Computed net spin moment per atom, formation energy and volume per atom for crystals that contain cadmium

For this sheet I ran PBE+U calculations in VASP on 6 crystals that contain cadmium. The table gives the resulting net spin moment per atom, formation energy and volume per atom. I obtained the mean atomic mass from the formula of each crystal, not from the calculations.

| crystal | structure | net moment per atom (μB) | mean atomic mass (u) | formation energy (eV/atom) | volume per atom (Å³) |
|---|---|---|---|---|---|
| V2CdP2O10 | Fdd2 | 0.133 | 29.1 | −2.487 | 11.42 |
| V3CdFe8O16 | Pmm2 | 0.107 | 34.6 | −1.816 | 11.67 |
| MnZnCdO4 | P4_122 | 0.429 | 42.4 | −1.704 | 12.04 |
| VCdNiO4 | Cmcm | 0.143 | 40.9 | −1.715 | 13.17 |
| Na2CdFeF7 | Imma | 0.000 | 31.6 | −2.732 | 14.85 |
| RbCdCoF6 | Imma | 0.000 | 41.2 | −2.529 | 16.35 |

In most cases, the crystal with the larger net spin moment per atom also has the higher formation energy. One counterexample is V2CdP2O10 compared with V3CdFe8O16. Its net spin moment per atom is larger (0.133 μB versus 0.107 μB), while its formation energy is lower (−2.487 eV/atom versus −1.816 eV/atom).